## Crystals that contain scandium compared by density and band gap

Each row of the table belongs to one of 14 crystals that contain scandium and shows its density and band gap, as Quantum ESPRESSO calculates them with PBEsol.

\begin{tabular}{lrr}
\hline
crystal & density (g/cm³) & band gap (eV) \\
\hline
ScCo2Si2 (I4/mmm) & 5.50 & 0.0 \\
La2ScS3 (Immm) & 5.26 & 0.0 \\
NaScRu2O6 (I-42m) & 5.59 & 0.0 \\
LiSc3 (Cu3Au type) & 2.63 & 0.0 \\
LiScSn (half-Heusler) & 4.67 & 0.0 \\
Sc2BC2 (I4/mmm) & 3.60 & 0.0 \\
Sc6TlSnB2 (Fm-3m) & 5.20 & 0.0 \\
ScVAl2 (Pmmm) & 3.85 & 0.0 \\
ScInS2 (R-3m) & 4.31 & 0.2 \\
Sc2GaInN4 (Cm) & 6.18 & 1.4 \\
Na3ScIn2S6 (C2/m) & 3.63 & 1.8 \\
ScN (zinc blende) & 3.45 & 2.4 \\
ScTaO4 (I4\_1md) & 6.85 & 3.3 \\
Sc3AlO6 (R3) & 4.00 & 4.4 \\
\hline
\end{tabular}

The lowest density belongs to LiSc3 (2.63 g/cm³), the highest density to ScTaO4 (6.85 g/cm³). Across the table, the density and the band gap vary without any evident connection.

The results do not tell us whether each of these crystals can be made. Some are known only on paper.